The table lists band gaps for 10 crystals that contain oxygen, calculated with revPBE in ABINIT 10.8.3. Structures were relaxed beforehand with PBE. The mass column is derived from the formula alone.

| crystal | mean atomic mass (u) | band gap (eV) |
|---|---|---|
| HfSi2GeO8 (I-4m2) | 36.27 | 1.342 |
| SrTiO3 (I4/mcm) | 36.70 | 1.960 |
| SrTi2SnO6 (Fm-3m) | 39.81 | 1.571 |
| BaCaZr2O6 (P4/mmm) | 45.59 | 3.289 |
| ZrHfO4 (Pc) | 55.62 | 3.853 |
| BaSrTiPbO6 (Pmm2) | 57.60 | 1.145 |
| Ba2ZrSnO6 (P4/mmm) | 58.06 | 1.992 |
| Ca6SnPbO2 (Fm-3m) | 59.84 | 0.000 |
| BaSrHfSnO6 (F-43m) | 61.81 | 3.810 |
| HfTiPb2O6 (Pmm2) | 73.68 | 2.422 |

ZrHfO4 has the largest band gap, 3.853 eV. Ca6SnPbO2 has the smallest, 0.000 eV. Within these crystals, mean atomic mass says little about band gap.

Band gaps calculated with revPBE usually fall short of measured band gaps.